**Films with (11-20) faces: computed net spin moment per atom and density of states near the Fermi level**

The table below lists the net spin moment per atom and density of states near the Fermi level of 9 films with (11-20) faces, all calculated with PBEsol in Quantum ESPRESSO.

| crystal | crystal structure | film | net moment per atom (μB) | DOS within 0.2 eV of the Fermi level (states/eV per atom) |
|---|---|---|---|---|
| CoRh(11-20) | R-3m | 3.9 Å | 1.3 | 1.7 |
| CoPd(11-20) | – | 8 Å, Pd at the surface | 1.1 | 1.2 |
| CoAg(11-20) | – | 8 Å, Ag at the surface | 0.9 | 1.1 |
| Ni2Pd(11-20) | P-3m1 | 5.2 Å | 0.6 | 1.9 |
| Al3Co(11-20) | R-3m | 4.2 Å | 0.3 | 0.8 |
| YTiC(11-20) | – | 7 Å, Ti at the surface | 0.2 | 1.1 |
| TiN(11-20) | WC type | 5.7 Å | 0.2 | 0.6 |
| CrB2(11-20) | P6/mmm | 4.4 Å | 0.1 | 0.5 |
| Ta2Nb3VC3(11-20) | – | 9 Å, V at the surface | 0.1 | 0.6 |

In most cases, a crystal with a larger net spin moment per atom also has a higher density of states near the Fermi level. An exception to the tendency is found in CoPd(11-20) and Ni2Pd(11-20), where the net spin moment per atom is larger for CoPd(11-20) (1.1 μB versus 0.6 μB) while the density of states near the Fermi level of CoPd(11-20) is lower (1.2 states/eV per atom versus 1.9 states/eV per atom). The density of states near the Fermi level spans from 0.5 states/eV per atom for CrB2(11-20) up to 1.9 states/eV per atom for Ni2Pd(11-20).